This entry records shear modulus, elastic constant C11 and formation energy of 16 crystals of four elements. The values were calculated with LDA, using CP2K.

| crystal | shear modulus (GPa) | C11 (GPa) | formation energy (eV/atom) |
|---|---|---|---|
| ScGaIn2O6 (R3) | 74.0 | 327 | -2.3832 |
| AlGa2As2P (P3m1) | 47.6 | 152 | -0.4196 |
| Ca6SnBiN2 (Fm-3m) | 46.9 | 120 | -1.1243 |
| Al2GaAs2P (I-4m2) | 46.0 | 149 | -0.4803 |
| Al2InAs2P (I-4m2) | 38.4 | 134 | -0.4195 |
| Mo2TeSe2S (R3m) | 37.1 | 192 | -0.6238 |
| ZrTiPTe2 (R3m) | 33.8 | 148 | -1.1052 |
| Cd2Sn2TeSe3 (P4/mmm) | 30.5 | 139 | -0.3568 |
| Al2GaInSb4 (P-4m2) | 29.8 | 99 | -0.1529 |
| AlIn2Sb2As (P3m1) | 26.2 | 92 | -0.1720 |
| AlGaAg2S4 (I-4) | 22.6 | 102 | -0.7469 |
| GaCd2AgS4 (I-42m) | 20.4 | 87 | -0.6392 |
| Ga4TeSe2S (R3m) | 20.4 | 101 | -0.5195 |
| Al4TeSeS2 (P3m1) | 19.9 | 101 | -0.7119 |
| GeSnBi2Te5 (R3m) | 17.0 | 69 | -0.1596 |
| InBiSb2Te6 (R3m) | 15.6 | 74 | -0.1798 |

A tendency showed between shear modulus and elastic constant C11: the two mostly rose together. Against this tendency, Ca6SnBiN2 had a higher shear modulus than Mo2TeSe2S (46.9 GPa and 37.1 GPa) but a lower elastic constant C11 (120 GPa and 192 GPa). The elastic constant C11 ranged from 69 GPa for GeSnBi2Te5 to 327 GPa for ScGaIn2O6. Whether every crystal listed here can actually be made was not established by these calculations. Some are known only as calculated structures.